Mean nearest-neighbour distance and band gap across sheets that contain lead

The table lists the mean nearest-neighbour distance and band gap of 6 sheets that contain lead, which we calculate with PBEsol in VASP.

| crystal | mean nearest-neighbour distance (Å) | band gap (eV) |
|---|---|---|
| PbIBr | 3.09 | 2.6 |
| CrPbTe3 | 2.76 | 0.0 |
| PbICl | 2.99 | 2.7 |
| Cd3SiPb2Cl18 | 2.46 | 1.5 |
| PbIF | 2.80 | 2.3 |
| Pb4TeSe2S | 2.82 | 1.1 |

With 3.09 Å, PbIBr tops the table in mean nearest-neighbour distance, and Cd3SiPb2Cl18 comes last with 2.46 Å. The data show a broad trend in which the band gap is larger where the mean nearest-neighbour distance is larger. The tendency does not hold for PbIBr and PbICl. With a mean nearest-neighbour distance of 3.09 Å, PbIBr exceeds PbICl (2.99 Å) in this respect, but its band gap of 2.6 eV is smaller than that of PbICl, which is 2.7 eV.